## Indium-doped crystals: distance to the site's neighbours, density of states near the Fermi level and substitution energy

Below are 12 indium-doped crystals. Their distance to the site's neighbours, density of states near the Fermi level and substitution energy come from calculations with PBE+D3(BJ) in VASP 6.6.1.

| crystal | crystal structure | defect | mean distance to neighbours (Å) | DOS within 0.4 eV of the Fermi level (states/eV per atom) | substitution energy (eV) |
|---|---|---|---|---|---|
| ZrSnTeSe3 | P3m1 | In-doped, cell of 24 atoms | 2.745 | 0.28 | 0.199 |
| ReMo3S8 | Pmm2 | In-doped, cell of 24 atoms | 2.541 | 0.47 | 5.077 |
| TaSe2 | CdI2 type | In-doped, −3% biaxial strain in the (0001) plane, cell of 27 atoms | 2.651 | 0.50 | 3.122 |
| TaNbSe3S | P3m1 | In-doped, cell of 24 atoms | 2.727 | 0.59 | 3.158 |
| ZrPtSe4 | P-3m1 | In-doped, cell of 24 atoms | 2.703 | 0.31 | 0.546 |
| TiMoSe2S2 | P-6m2 | In-doped, cell of 24 atoms | 2.586 | 0.34 | 3.793 |
| NbMoSe2S2 | P-6m2 | In-doped, cell of 24 atoms | 2.597 | 0.33 | 4.057 |
| NbW2MoS8 | P3m1 | In-doped, cell of 36 atoms | 2.608 | 0.29 | 4.627 |
| Hf2SnTe6 | P-3m1 | In-doped, cell of 36 atoms | 2.924 | 0.36 | -0.029 |
| TiSnTe4 | P3m1 | In-doped, cell of 24 atoms | 2.916 | 0.59 | -0.071 |
| NbTe2 | C2/m | In-doped, cell of 27 atoms | 3.004 | 0.46 | 2.600 |
| TaMoS4 | P-6m2 | In-doped, cell of 24 atoms | 2.574 | 0.58 | 4.853 |

Of all the crystals, In-doped NbTe2 has the largest distance to the site's neighbours (3.004 Å). In-doped ReMo3S8 has the smallest distance to the site's neighbours (2.541 Å). The distance to the site's neighbours and the substitution energy tend to move in opposite directions. A crystal with a larger distance to the site's neighbours usually has a lower substitution energy. An exception is In-doped NbW2MoS8. Its distance to the site's neighbours is larger than that of In-doped TiMoSe2S2, at 2.608 Å against 2.586 Å. Its substitution energy is higher, though, at 4.627 eV against 3.793 eV. 4 crystals in the table contain tellurium. Their mean distance to the site's neighbours is 2.897 Å. The other crystals have a mean distance to the site's neighbours of 2.623 Å. A similar distance to the site's neighbours does not mean a similar substitution energy. In-doped ZrSnTeSe3 and In-doped TaNbSe3S have 2.745 Å and 2.727 Å for distance to the site's neighbours. For substitution energy they have 0.199 eV and 3.158 eV.